Using MACE with MACE-MPA-0, we obtained the mean nearest-neighbour distance and formation energy of 11 crystals that contain indium, listed below. We list the mean atomic mass for reference. It follows from the formula.

```
crystal         structure  mean nearest-neighbour distance (Å)  formation energy (eV/atom)  mean atomic mass (u)
Al2Ga3InSb4As2         C2                                2.750                        0.03                    85
InCu2Au2Bi           I4mm                                2.744                       -0.05                   141
InCu2Au2Sn           I4mm                                2.721                       -0.10                   126
In3SbAs2           Cmc2_1                                2.714                       -0.20                   103
In4AsP3              Amm2                                2.597                       -0.23                    78
GaIn2As2P            P3m1                                2.548                       -0.26                    80
MgIn2S4            spinel                                2.529                       -0.82                    55
Al2GaIn2P5             Cm                                2.424                       -0.41                    51
Y2ScIn2N5            Immm                                2.342                       -0.96                    52
YSc3In2N6            C2/m                                2.289                       -1.13                    45
InCuC2O6              R-3                                1.492                       -1.37                    30
```

The formation energy ranges from -1.37 eV/atom for InCuC2O6 to 0.03 eV/atom for Al2Ga3InSb4As2. Crystals with a higher formation energy tend to have a larger mean nearest-neighbour distance as well. Al2GaIn2P5 and MgIn2S4 go against this trend: Al2GaIn2P5 has the higher formation energy of the two (-0.41 eV/atom against -0.82 eV/atom), yet its mean nearest-neighbour distance is smaller (2.424 Å against 2.529 Å). The mean formation energy comes to -0.17 eV/atom across the 4 crystals that contain arsenic, and to -0.69 eV/atom across the others.